Survey of crystals of space group I-4m2 that contain selenium with respect to density and lattice parameter a

Calculations with SevenNet-0+D3(BJ) in SevenNet were carried out for 6 crystals of space group I-4m2 that contain selenium. The table gives the resulting density and lattice parameter a. The mean atomic mass requires no calculation of the crystal, as it is fixed by the chemical formula.

| crystal | density (g/cm³) | a (Å) | mean atomic mass (u) |
|---|---|---|---|
| Mg4CdSe5 | 3.791 | 4.22 | 60.45 |
| Be4CdSe5 | 4.797 | 3.71 | 54.33 |
| Zn4CdSe5 | 5.353 | 4.06 | 76.88 |
| ZrHfSe4 | 6.442 | 5.32 | 97.60 |
| ZnHg2Te2Se | 7.159 | 4.42 | 133.46 |
| CdHg4Se5 | 7.387 | 4.37 | 130.96 |

As a rule, the crystals whose lattice parameter a is larger are also those whose mean atomic mass is higher. The tendency is not without exceptions. Not every pair follows the trend, however. Mg4CdSe5 has a larger lattice parameter a than Zn4CdSe5, with 4.22 Å compared with 4.06 Å, but its mean atomic mass of 60.45 u is lower than the 76.88 u of Zn4CdSe5.